Below are 11 films that contain carbon with their minimum direct gap and electron affinity. All values come from HSE06 calculations run in VASP. The geometries used here were relaxed with PBE in a separate step.

```
crystal              crystal structure                    film  minimum direct gap (eV)  electron affinity (eV)
SiCO4(110)                      C222_1                   9.0 Å                     6.76                    3.74
MgCO3(110)                        Pnma                   9.4 Å                     5.87                    2.09
SiC(10-10)                      P6_3mc         8.0 Å, H-capped                     3.77                    1.89
Si2TeC2O7(010)                       –  8 Å, Te at the surface                     2.84                    3.35
Cs2PdC2(11-20)                   P-3m1                  11.5 Å                     2.05                    1.14
Al4TeC2S(11-20)                      –   7 Å, S at the surface                     1.84                    3.78
Si2PbC3(100)                      Imm2                   9.8 Å                     1.32                    4.59
In2TeC(11-20)                      R3m                   8.0 Å                     1.20                    4.11
SiSnC2(11-20)                   P6_3mc                   8.4 Å                     1.12                    4.06
SiGeSn3C3(11-20)                   R3m                   3.6 Å                     0.52                    4.12
Mg2Sn2TeSeC2(11-20)                  –  8 Å, Se at the surface                     0.45                    4.55
```

- Sorting by electron affinity roughly reverses the order by minimum direct gap: a larger electron affinity mostly goes with a smaller minimum direct gap.
- SiCO4(110) goes against this tendency. Its electron affinity is larger than that of Cs2PdC2(11-20) (3.74 eV against 1.14 eV), yet its minimum direct gap is larger (6.76 eV against 2.05 eV).
- The largest minimum direct gap in the table belongs to SiCO4(110) (6.76 eV), the smallest to Mg2Sn2TeSeC2(11-20) (0.45 eV).